## Crystals that contain tin: densities of states near the Fermi level

Calculated with PBEsol in VASP 6.6.1, the densities of states near the Fermi level of 11 crystals that contain tin are set out below. Each structure had first been relaxed with PBE. The mean atomic mass is not a calculated result but follows from the formula.

| crystal | structure | mean atomic mass (u) | DOS within 0.2 eV of the Fermi level (states/eV per atom) |
|---|---|---|---|
| SnPb7 | Pmm2 | 196 | 0.291 |
| CuAuSnBi | P2/m | 147 | 0.407 |
| Ag3Sn | Pmmn | 111 | 0.273 |
| Ge2Sn3 | P4/mbm | 100 | 0.490 |
| GeSnSe4 | Cmmm | 85 | 0.458 |
| Ge7Sn | R3 | 78 | 0.256 |
| Cu3Sn | P6_3/mmc | 77 | 0.267 |
| TiCoSn | P6_3/mmc | 75 | 0.879 |
| Na2AgSn | P6_3/mmc | 68 | 0.559 |
| LaNiSnH2 | P6_3/mmc | 64 | 0.381 |
| Si3Ge4Sn2C | Imm2 | 62 | 0.121 |

In this table the mean atomic mass and the density of states near the Fermi level show no clear relation. The values of density of states near the Fermi level span the interval between Si3Ge4Sn2C, with 0.121 states/eV per atom, and TiCoSn, with 0.879 states/eV per atom.